**Calculated maximum atomic spin moments for a set of crystals that contain oxygen**

This screening covered 10 crystals that contain oxygen. Their maximum atomic spin moments were computed with PBE in SIESTA 5.4.2 and are collected in the table. Before these calculations, all structures were relaxed with a different method, PBEsol. The mean atomic mass depends only on the formula, so it is not a result of the calculations.

\begin{tabular}{lrrr}
\hline
crystal & structure & mean atomic mass (u) & max. spin moment of an atom (μB) \\
\hline
Sr2RuSnO6 & I4/m & 49.1 & 1.327 \\
TiTaO4 & P-42\_1m & 48.8 & 0.620 \\
Sc2TiBiO6 & R3 & 44.3 & 0.333 \\
Sr2CrO4 & I4/mmm & 41.6 & 1.738 \\
VCoAsO6 & Cc & 31.2 & 2.519 \\
TiV2MoO8 & Cm & 31.1 & 1.281 \\
V2O3 & Ia-3 & 30.0 & 1.951 \\
Ca6Ti2ZnCoO12 & R32 & 29.7 & 2.449 \\
LiMg2Mn3O8 & R3m & 24.9 & 2.446 \\
LiCrO2 & R-3m & 22.7 & 2.734 \\
\hline
\end{tabular}

On the whole, the larger the maximum atomic spin moment, the lower the mean atomic mass. The trend has exceptions. Sr2RuSnO6 has a larger maximum atomic spin moment than Sc2TiBiO6 (1.327 μB against 0.333 μB), yet its mean atomic mass, 49.1 u, is higher than that of Sc2TiBiO6, 44.3 u. At the two ends of the maximum atomic spin moment range stand LiCrO2, at the top with 2.734 μB, and Sc2TiBiO6, at the bottom with 0.333 μB. Some of the crystals considered here exist only on paper, and calculations like these do not show which of them can be made.